Here are calculated formation energy, volume per atom and density for 11 crystals that contain sulfur. The calculations were done with SevenNet-l3i5 in SevenNet.

```
crystal     structure  formation energy (eV/atom)  volume per atom (Å³)  density (g/cm³)
CaSO4          Pmn2_1                      -2.180                 13.65             2.76
GaCd2AgS4      Pmn2_1                      -0.583                 24.21             4.55
Ti2S2O          P-6m2                      -1.861                 15.71             3.72
MgZn3S4          P3m1                      -0.959                 20.94             3.46
TiSO             Cmmm                      -1.940                 14.44             3.68
AlWSe3S          Amm2                      -0.384                 22.12             6.00
Na6S2ClO8F      Fm-3m                      -1.936                 14.75             2.41
Ni2TeS          P-6m2                      -0.161                 16.04             7.17
InGeSbS4        I-4m2                      -0.252                 23.08             4.50
FeTeS          Pmn2_1                      -0.289                 16.97             7.03
K2VAgS4          Fddd                      -0.970                 27.34             2.77
```

Density ranges from 2.41 g/cm³ for Na6S2ClO8F up to 7.17 g/cm³ for Ni2TeS. Crystals with a higher formation energy mostly have a higher density as well, though not in every case. One exception is MgZn3S4: its formation energy is higher than that of Ti2S2O (-0.959 eV/atom against -1.861 eV/atom), yet its density is lower (3.46 g/cm³ against 3.72 g/cm³). Of the entries, 4 contain oxygen. Their mean density is 3.14 g/cm³, while the other crystals come to 5.07 g/cm³. Whether these crystals can all be made is outside what the calculations show, and a few of them exist only on paper.